Using VASP with mBJ, we calculated the effective electron masses of 9 crystals of three elements, and the results are collected in the table. Geometries come from an earlier relaxation with PBEsol. The mean atomic mass needs no calculation beyond the formula itself.

| crystal | structure | electron mass (mₑ) | mean atomic mass (u) |
|---|---|---|---|
| Sc2SeO2 | I4/mmm | 8.0 | 40 |
| MgTiO3 | R3m | 1.4 | 24 |
| Si2SnO6 | C2 | 0.8 | 30 |
| TaCuO3 | R-3c | 0.7 | 58 |
| ScAgO2 | R3m | 0.6 | 46 |
| GeSnS4 | I-4 | 0.5 | 53 |
| MgHfO3 | I4/mcm | 0.4 | 50 |
| ZrHf3Se8 | P-42m | 0.3 | 105 |
| Al2SbAs | P3m1 | 0.2 | 63 |

Sc2SeO2 has the largest effective electron mass in the table, at 8.0 mₑ, and Al2SbAs the smallest, at 0.2 mₑ. Sorting by effective electron mass shows a tendency: the larger the effective electron mass, the lower the mean atomic mass, with some departures. Consider TaCuO3 and MgHfO3. Although the effective electron mass of TaCuO3 is larger (0.7 mₑ against 0.4 mₑ), its mean atomic mass is higher: 58 u against 50 u.